## Calculated volume per atom and formation energy of crystals of space group Pmm2

Using PBE as implemented in VASP 6.6.1, the volume per atom and formation energy were computed for 17 crystals of space group Pmm2. The table summarizes these values.

```
crystal,volume per atom (Å³),formation energy (eV/atom)
Sc6AlBiN8,11.89,-1.36
AlAuPt10AsP,16.00,-0.33
NaY2Zn8In,19.44,-0.22
Ni5PdSn2,13.64,-0.21
InAg6Sn,19.82,0.06
Pd2PtRuSi8,15.93,-0.32
InNi6Pb,13.34,0.04
Fe3CoAg4Pt4,15.20,0.08
Zn3Ni3Pb2,17.23,0.07
Zn3Pt3Sn2,17.89,-0.29
Ba2TiSnO6,14.08,-2.63
ZrTi2VSi4,15.50,-0.46
TaWSiGe,16.13,-0.05
Y2ScAsN4,15.61,-0.99
CaZr2PbO6,14.76,-2.86
SnPbTeS,31.95,-0.35
NiAg2PtMo4,15.36,0.23
```

The volume per atom does not follow the formation energy in any evident way here. The values of formation energy span the interval between CaZr2PbO6, at -2.86 eV/atom, and NiAg2PtMo4, at 0.23 eV/atom.